## Results for crystals of three elements: formation energy and density of states near the Fermi level

For 12 crystals of three elements, the table gives the formation energy and density of states near the Fermi level as we calculate them with PBEsol, using Quantum ESPRESSO 7.5. The formula alone gives the mean atomic mass, so this column is not a calculated result.

```
crystal,mean atomic mass (u),formation energy (eV/atom),DOS within 0.2 eV of the Fermi level (states/eV per atom)
NbMoO5 (I4mm),38,-2.186,0.279
ScAl2P3 (P-6m2),32,-0.718,0.198
ZrSnSe4 (P-4m2),88,-0.661,0.208
CaAlAs (P3m1),47,-0.613,0.108
Co3PdSi4 (R3),49,-0.584,0.421
Ti2CuIr (P4/mmm),88,-0.485,0.896
Al2SbP3 (P3m1),45,-0.164,0.291
AlIn2P3 (P-3m1),58,-0.125,0.454
Ga2In3Sb5 (R3m),109,-0.076,0.036
InAuSn2 (P4/mmm),137,-0.068,0.386
Zn3SbP (Pmm2),70,0.010,0.178
Si3Sn2Pb3 (R3m),118,0.263,0.422
```

We find no clear link between density of states near the Fermi level and mean atomic mass here. The mean density of states near the Fermi level comes to 0.168 states/eV per atom for the 3 crystals that contain antimony and to 0.375 states/eV per atom for the others.